Crystals of space group P3m1: elastic constant C11 and shear modulus

The elastic constant C11 and shear modulus shown below were computed for 12 crystals of space group P3m1 using PET-MAD-S 1.6 in UPET.

```
crystal,C11 (GPa),shear modulus (GPa)
Cd3Hg3Te4Se2,63,13
K2Pb2SbP,44,15
Ge5SnTeSe5,79,20
Al4Sb3As,97,30
Al3GaSb2As2,104,33
Si3Ge4Pb,112,35
Al2GaSbP2,124,38
Ga2InP3,134,42
Mo3Si5C8,375,110
YAl3In2N6,397,125
HfNbW4C6,464,137
WMoSiB,358,138
```

Crystals with a higher shear modulus tend to have a higher elastic constant C11 as well. Not every pair follows this pattern. Although WMoSiB has a higher shear modulus than YAl3In2N6, 138 GPa versus 125 GPa, its elastic constant C11 of 358 GPa is lower than that of YAl3In2N6, which is 397 GPa. The shear modulus ranges from 13 GPa for Cd3Hg3Te4Se2 to 138 GPa for WMoSiB. The 4 crystals that contain antimony have a mean shear modulus of 29 GPa, compared with 78 GPa for the rest.